We consider here 12 crystals that contain niobium, whose density, maximum zone-centre phonon frequency without LO shift and minimum optical phonon frequency were computed with r2SCAN in the unnamed code and are listed in the table that follows.

| crystal | density (g/cm³) | max. phonon at Γ, no LO shift (cm⁻¹) | min. optical phonon at Γ (cm⁻¹) |
|---|---|---|---|
| NaCa2Nb3O10 (P4/mmm) | 4.0 | 937.5 | -136.79 |
| K3NbO8 (I-42m) | 3.1 | 911.6 | 43.89 |
| Sr3Nb2O8 (R-3m) | 4.7 | 880.6 | -104.08 |
| TiNbN2 (P-3m1) | 6.9 | 687.2 | 127.24 |
| ZrNbN (P3m1) | 7.4 | 506.2 | 136.09 |
| LaNbS4 (I4_1/a) | 4.0 | 422.8 | 60.46 |
| ZrNbSi2 (R-3m) | 5.5 | 372.8 | 161.16 |
| TaNbGe (P3m1) | 10.5 | 279.2 | 132.29 |
| Nb3W5 (R32) | 14.7 | 271.4 | 107.59 |
| NbRh3 (Cu3Au type) | 11.5 | 217.9 | 147.57 |
| Nb3W2 (Fmmm) | 12.6 | 212.6 | 71.48 |
| TaNb (P4/nmm) | 12.6 | 212.1 | 103.20 |

In most cases, the crystal with the higher density of a given pair is the one with the lower maximum zone-centre phonon frequency without LO shift. The tendency does not hold for TiNbN2 and LaNbS4. Although the density of TiNbN2 is higher (6.9 g/cm³ as against 4.0 g/cm³), its maximum zone-centre phonon frequency without LO shift of 687.2 cm⁻¹ is higher than the 422.8 cm⁻¹ of LaNbS4. The tendency is also broken by ZrNbN and ZrNbSi2. Of the two, ZrNbN has the higher density, 7.4 g/cm³ as against 5.5 g/cm³, while its maximum zone-centre phonon frequency without LO shift (506.2 cm⁻¹) is nonetheless higher than that of ZrNbSi2 (372.8 cm⁻¹). Where a phonon frequency in the table is negative, it stands for an imaginary frequency. Such a frequency means that the crystal is not stable in the structure considered.